**Crystals that contain oxygen, calculated band gap, density and mean nearest-neighbour distance**

This page collects calculated band gap, density and mean nearest-neighbour distance for 15 crystals that contain oxygen. The calculations used LAK in VASP 6.6.1.

```
crystal             structure  band gap (eV)  density (g/cm³)  mean nearest-neighbour distance (Å)
SrPbO3       cubic perovskite          0.000             7.28                                2.316
Ca4Bi2O                I4/mmm          1.008             5.15                                2.728
SnPbBi2O6                Pmm2          1.234             7.92                                2.157
Ba2ScTaO6                Pmm2          2.084             6.83                                2.169
SrSc2TiO6                 R32          2.330             4.11                                1.986
PbZrO3                   P4mm          2.744             7.63                                2.140
PbSb2O6                 P-31m          2.852             6.73                                2.068
ZrTiPb2O6                Imm2          2.947             7.76                                2.047
ScBiO3                    R3c          3.651             7.04                                2.119
TaNbP2O10                P4mm          3.720             4.85                                1.598
YTaGe2O8                I-4m2          4.156             6.20                                1.826
ZrSiO4                   P321          4.628             2.51                                1.756
SiGeO4                  P-6m2          4.742             2.39                                1.635
Na2AsPH8O10                Pm          4.942             2.48                                1.272
ZrHfO4                 I4_1/a          4.966             8.06                                2.050
```

Of all entries, ZrHfO4 has the largest band gap, 4.966 eV. SrPbO3 has the smallest one, 0.000 eV. In this table, the band gap tends to drop as the mean nearest-neighbour distance rises. Compare ZrHfO4 (mean nearest-neighbour distance 2.050 Å, band gap 4.966 eV) with TaNbP2O10 (mean nearest-neighbour distance 1.598 Å, band gap 3.720 eV). Here the crystal with the larger mean nearest-neighbour distance has the larger band gap. ScBiO3 and SrSc2TiO6 are another exception. ScBiO3 has the larger mean nearest-neighbour distance, with 2.119 Å against 1.986 Å. Yet its band gap is larger, with 3.651 eV against 2.330 eV.

Some of these crystals exist only on paper. Calculations of this kind do not tell us which ones can be made.